Calculations with WC, carried out in SIESTA 5.4.2, give the mean nearest-neighbour distance, work function and density of states near the Fermi level of the 8 films that contain tin listed below.

| crystal | crystal structure | film | mean nearest-neighbour distance (Å) | work function (eV) | DOS within 0.2 eV of the Fermi level (states/eV per atom) |
|---|---|---|---|---|---|
| Si3Sn3S2O10(010) | – | 10 Å, S at the surface | 1.904 | 5.48 | 0.1 |
| Cu2SnTe3(010) | Imm2 | 19.3 Å | 2.593 | 4.46 | 0.1 |
| Si3Sn3Se2O10(010) | – | 10 Å, Se at the surface | 1.911 | 5.36 | 0.2 |
| Ag3Sn(0001) | P6_3/mmc | 9.5 Å | 2.932 | 4.38 | 0.3 |
| BaZn2Sn2(100) | – | 7 Å, Ba at the surface | 2.885 | 3.63 | 0.4 |
| BaNa2Zn6Sn6(100) | – | 7 Å, Na at the surface | 2.853 | 4.10 | 0.5 |
| Rb2BaZn6Sn6(100) | – | 7 Å, Rb at the surface | 2.887 | 3.61 | 0.5 |
| Cu3Sn(100) | Pmmn | 4.3 Å | 2.572 | 4.50 | 0.5 |

A tendency can be seen for the mean nearest-neighbour distance to be smaller in crystals whose work function is larger. For Ag3Sn(0001) and BaZn2Sn2(100) the tendency does not hold. With 4.38 eV, the work function of Ag3Sn(0001) is larger than the 3.63 eV of BaZn2Sn2(100), yet its mean nearest-neighbour distance, 2.932 Å, is larger than 2.885 Å. The 3 crystals that contain zinc have a mean work function of 3.78 eV, the others one of 4.84 eV.